Computed mean nearest-neighbour distance, density and band gap across crystals that contain oxygen

The following values of mean nearest-neighbour distance, density and band gap were calculated for 11 crystals that contain oxygen with vdW-DF-C09, using SIESTA 5.4.2.

| crystal | structure | mean nearest-neighbour distance (Å) | density (g/cm³) | band gap (eV) |
|---|---|---|---|---|
| Al2O3 | P3_121 | 1.748 | 2.856 | 3.3 |
| TiSi3O8 | C2/m | 1.801 | 4.209 | 1.7 |
| ScAlCu2O4 | P2/m | 1.884 | 4.820 | 2.1 |
| Li6NbAsO8 | P2 | 1.948 | 3.864 | 2.8 |
| TiWO4 | I-4m2 | 1.955 | 7.573 | 0.0 |
| ScTaO4 | Pc | 2.001 | 7.511 | 3.1 |
| Sr3LaTaAl3O12 | Amm2 | 2.051 | 6.197 | 0.0 |
| KLaTi2O6 | Amm2 | 2.094 | 5.183 | 1.8 |
| BaReO3 | P6_3mc | 2.181 | 8.289 | 0.0 |
| Nb2SnPbO6 | P4/mmm | 2.188 | 7.621 | 0.0 |
| Cd3Sn5O8 | Fmm2 | 2.208 | 6.374 | 0.0 |

Crystals with a larger band gap tend to have a lower density. ScTaO4 and TiSi3O8 run against this tendency: ScTaO4 has the larger band gap (3.1 eV against 1.7 eV), yet its density is higher (7.511 g/cm³ against 4.209 g/cm³).